For 9 crystals of space group P6_3mc, elastic constant C12, lattice parameter a and minimum optical phonon frequency were computed using PET-OMat-S+D3(BJ) in UPET, and the results are collected below.

| crystal | C12 (GPa) | a (Å) | min. optical phonon at Γ (cm⁻¹) |
|---|---|---|---|
| TaInC2 | 148.55 | 3.55 | 44 |
| VInC2 | 142.07 | 3.42 | 47 |
| NbInC2 | 141.47 | 3.56 | 49 |
| GeSeS | 43.43 | 3.51 | 29 |
| In3As2P | 41.68 | 4.26 | 27 |
| MoTeSe | 34.20 | 3.39 | 28 |
| Al2SeS | 28.61 | 3.64 | 24 |
| In2SeS | 28.06 | 3.97 | 19 |
| GaInSe2 | 24.53 | 3.90 | 18 |

The elastic constant C12 mostly follows the minimum optical phonon frequency: the higher the one, the higher the other, with some exceptions. Not every pair fits. NbInC2 has 49 cm⁻¹ for the minimum optical phonon frequency and TaInC2 has 44 cm⁻¹, but the elastic constant C12 of NbInC2 (141.47 GPa) is lower than that of TaInC2 (148.55 GPa). Going down the group, with one element exchanged at each step, the elastic constant C12 does not move in one direction: VInC2 142.07 GPa, NbInC2 141.47 GPa, TaInC2 148.55 GPa. At 148.55 GPa, the elastic constant C12 of TaInC2 is the highest in the set, while GaInSe2 sits at the bottom with 24.53 GPa. Splitting the table, the 3 crystals that contain carbon give a mean elastic constant C12 of 144.03 GPa, and the remaining ones 33.42 GPa.